For 13 films with (100) faces, the work function and density of states near the Fermi level were calculated with r2SCAN in VASP. The results are given below. The crystal structures were relaxed with PBE before these calculations.

```
crystal         crystal structure    film  work function (eV)  DOS within 0.2 eV of the Fermi level (states/eV per atom)
AlCu3(100)                   Pmmn   8.5 Å               4.858                                                        0.4
W3Si4Ge2(100)                Fmm2   4.6 Å               4.773                                                        0.6
Ir2B3(100)                   C2/m  15.7 Å               5.375                                                        0.2
VWN2(100)                    Imm2   4.2 Å               4.119                                                        0.9
V2Ga5(100)                 P4/mbm  13.5 Å               4.375                                                        0.6
WMoN2(100)                   Imm2   4.3 Å               4.240                                                        0.7
NiPtSi2(100)               Pmn2_1   7.0 Å               4.931                                                        0.4
LaRh2As2(100)              P4/nmm   4.3 Å               4.032                                                        0.8
CoNiRuSi6(100)               Imm2   7.6 Å               4.938                                                        0.5
TiSi2(100)                   Cmcm   8.9 Å               4.569                                                        0.5
Mo3B2(100)                 P4/mbm   9.0 Å               4.433                                                        0.4
ScNi2Si2(100)              I4/mmm   7.6 Å               4.506                                                        0.6
YNi2B2C(100)               I4/mmm   3.5 Å               4.353                                                        0.5
```

As a rule, the density of states near the Fermi level falls as the work function rises, although individual crystals deviate. Compare W3Si4Ge2(100) and Mo3B2(100): the work function is 4.773 eV for W3Si4Ge2(100) and 4.433 eV for Mo3B2(100), so W3Si4Ge2(100) has the larger work function. Its density of states near the Fermi level is nevertheless higher, at 0.6 states/eV per atom against 0.4 states/eV per atom.